Using PET-OMAD-S in UPET 0.3.1, we calculated the elastic constant C11 and maximum zone-centre phonon frequency without LO shift of 17 crystals of space group P4mm, which the table below summarizes.

| crystal | C11 (GPa) | max. phonon at Γ, no LO shift (cm⁻¹) |
|---|---|---|
| Zn2PbAsP | 88 | 227.0 |
| Al3PtRhIr | 307 | 377.3 |
| Cu3Se2 | 120 | 231.8 |
| KNaMg2As2 | 67 | 299.2 |
| BaScAg2Sb4 | 81 | 174.5 |
| Cu3Ag3Sn2 | 104 | 165.9 |
| NaTi2PC | 126 | 583.3 |
| SrHg2AsP | 83 | 267.1 |
| Hf2Zn3Rh3 | 221 | 220.5 |
| Ta2CuRu | 267 | 215.8 |
| RbTi2PC | 104 | 564.4 |
| MgZrOs2C4 | 328 | 1201.9 |
| Hf2Si2PCl | 213 | 361.9 |
| CuRuMo2 | 286 | 223.0 |
| HfTaV2Ge2 | 200 | 309.1 |
| BaMg2AsP | 78 | 368.8 |
| TiAlPt2 | 184 | 308.0 |

Ordering the crystals by maximum zone-centre phonon frequency without LO shift does not produce a recognizable trend in the elastic constant C11. The 4 crystals that contain arsenic have a mean elastic constant C11 of 79 GPa, compared with 195 GPa for the others.

Calculations of this kind do not show whether all of these crystals can be made, and some exist only on paper.